Using PBEsol as implemented in the unnamed code, we obtain the Debye temperature, density, bulk modulus and Poisson's ratio of 13 crystals of three elements, shown in the table.

```
crystal      structure  elastic Debye temperature (K)  density (g/cm³)  bulk modulus (GPa)  Poisson's ratio
Y2Si2S7           C2/m                          316.9             2.92                  51             0.31
Sc2Si2O7          C2/m                          683.3             3.40                 167             0.31
TiAl2O5           Cmcm                          791.5             3.71                 194             0.28
Ca2Ni2O5        P4/mmm                          469.0             4.67                 153             0.37
InAlN2            P3m1                          515.5             5.47                 162             0.31
Ge2TeSe             Pm                          255.0             6.01                  45             0.22
TiNi6Si4         P-6m2                          511.9             6.63                 204             0.33
ZrVN2           P4/mmm                          725.4             6.81                 255             0.25
CrWSi4            C2/m                          696.9             7.68                 219             0.17
Pb3SeS2           Immm                          220.9             7.95                  58             0.27
Nb2VNi            Ama2                          436.5             8.32                 201             0.31
AlGaAu    half-Heusler                          228.0             8.93                 105             0.38
HfMoN2            Pnnm                          604.1            11.70                 311             0.25
```

Of all crystals listed, HfMoN2 shows the highest bulk modulus, at 311 GPa, while Ge2TeSe shows the lowest, at 45 GPa. The bulk modulus and the Debye temperature follow a common tendency, with a higher bulk modulus generally going with a higher Debye temperature. Compared with TiAl2O5, HfMoN2 has a higher bulk modulus (311 GPa against 194 GPa) but a lower Debye temperature (604.1 K against 791.5 K), contrary to the trend. Separating the 3 crystals that contain nitrogen from the rest gives mean values of bulk modulus of 243 GPa and 140 GPa, respectively.